# Calculated longitudinal speed of sound, elastic constant C13 and elastic constant C33 of crystals of three elements

We calculate the longitudinal speed of sound, elastic constant C13 and elastic constant C33 of 10 crystals of three elements with MACE-MPA-0, using MACE 0.3.16, and collect the values in the table below.

```
crystal    structure  longitudinal speed of sound (km/s)  C13 (GPa)  C33 (GPa)
Co4Ag3Pd        R-3m                               4.779      76.76     220.63
Co3Cu2Ru        P3m1                               5.551     105.62     330.18
GaInP2          P3m1                               5.072      38.85     129.14
Zn5SeS4          R3m                               5.028      37.68     128.50
LuYO3          P-3m1                               5.404     107.55     192.31
ZnFeCo2       P4/mmm                               5.827     132.92     216.62
AlNiCu2         R-3m                               5.426      79.44     237.42
Fe5Co3Pt2     P4/mmm                               5.301     179.85     255.96
Co2RuMo       P4/mmm                               6.391     178.24     396.81
CrMoN2          R-3m                               6.667     161.67     266.08
```

A higher longitudinal speed of sound tends to go with a higher elastic constant C33 in this table. Counter to this tendency, the elastic constant C33 of ZnFeCo2 (216.62 GPa) is lower than that of Fe5Co3Pt2 (255.96 GPa), even though the longitudinal speed of sound of ZnFeCo2 is higher (5.827 km/s vs 5.301 km/s).

The comparison of GaInP2 with Co4Ag3Pd gives another counterexample. Although GaInP2 has the higher longitudinal speed of sound of the two (5.072 km/s against 4.779 km/s), its elastic constant C33 is lower than that of Co4Ag3Pd, at 129.14 GPa against 220.63 GPa. The longitudinal speed of sound ranges from 4.779 km/s for Co4Ag3Pd to 6.667 km/s for CrMoN2.